**Exercise: band gap on the k-point mesh and maximum atomic spin moment for a set of crystals that contain fluorine**

Consider the following 10 crystals that contain fluorine. Their band gap on the k-point mesh and maximum atomic spin moment were calculated using VASP at the PBE+U level, and the results are given in the table. Gaps under 0.1 eV are given as zero.

| crystal | structure | gap on the k-point mesh (eV) | max. spin moment of an atom (μB) |
|---|---|---|---|
| CsMnFeF6 | Imma | 1.4 | 4.65 |
| Cs2FeCoF6 | P-3m1 | 2.7 | 3.80 |
| K3Fe2CoF9 | P4/mmm | 1.2 | 3.79 |
| Tl2CoF5 | Cmcm | 1.7 | 3.22 |
| Cs2Cr3CuF12 | R-3m | 0.0 | 3.02 |
| Cs3Cr2O2F7 | C2/c | 1.1 | 2.17 |
| CaVF5 | C2/c | 2.5 | 1.90 |
| V2Cu3AgF12 | Cmmm | 0.0 | 1.89 |
| RbK2Ni3F9 | P6_3/mmc | 5.8 | 1.83 |
| Na3V2Ag2F13 | C2/m | 0.7 | 1.03 |

At one end of the range of maximum atomic spin moments stands CsMnFeF6, with 4.65 μB. At the other end is Na3V2Ag2F13, with 1.03 μB. No clear tendency links the band gaps on the k-point mesh to the maximum atomic spin moments of these crystals.